Crystals of four elements: density and mean nearest-neighbour distance

I calculated the density and mean nearest-neighbour distance of 14 crystals of four elements with r2SCAN in VASP 6.6.1, and the table below lists the results. Mean atomic masses follow from the formulas alone.

```
crystal	mean atomic mass (u)	density (g/cm³)	mean nearest-neighbour distance (Å)
K2TiAg2Te4 (P4_2/mcm)	94.69	4.719	2.9156
TiNbAl5Mo (P4/mmm)	46.45	4.906	2.7675
AlGa2InSb4 (P1)	96.04	5.227	2.6782
Cd3HgTe2S2 (P3m1)	107.14	5.880	2.6316
In4SbAsP2 (Cm)	89.74	5.200	2.6040
NbAg3TeS3 (R3m)	80.04	4.659	2.4470
Pd5IrSi2Ge (Amm2)	94.79	10.725	2.4305
Al2Co4Si3Ge (Cm)	44.66	6.029	2.2928
Hf3Nb3C2N4 (Cm)	74.52	10.889	2.2216
Ca2SnPbO6 (Fm-3m)	50.21	6.008	2.1997
V4AsPC2 (P-6m2)	41.71	6.068	2.1671
KHf2TiO6 (Amm2)	53.99	6.585	2.0518
MgHf2ZnO6 (R3)	54.27	7.892	2.0280
Lu2ScAlO6 (I4/m)	51.79	7.846	1.9668
```

On the whole the mean nearest-neighbour distance falls as the density rises, with some exceptions. I note Pd5IrSi2Ge as an exception. Against V4AsPC2, it has the higher density (10.725 g/cm³ against 6.068 g/cm³), while its mean nearest-neighbour distance is larger (2.4305 Å against 2.1671 Å). I get the smallest mean nearest-neighbour distance for Lu2ScAlO6 (1.9668 Å) and the largest mean nearest-neighbour distance for K2TiAg2Te4 (2.9156 Å).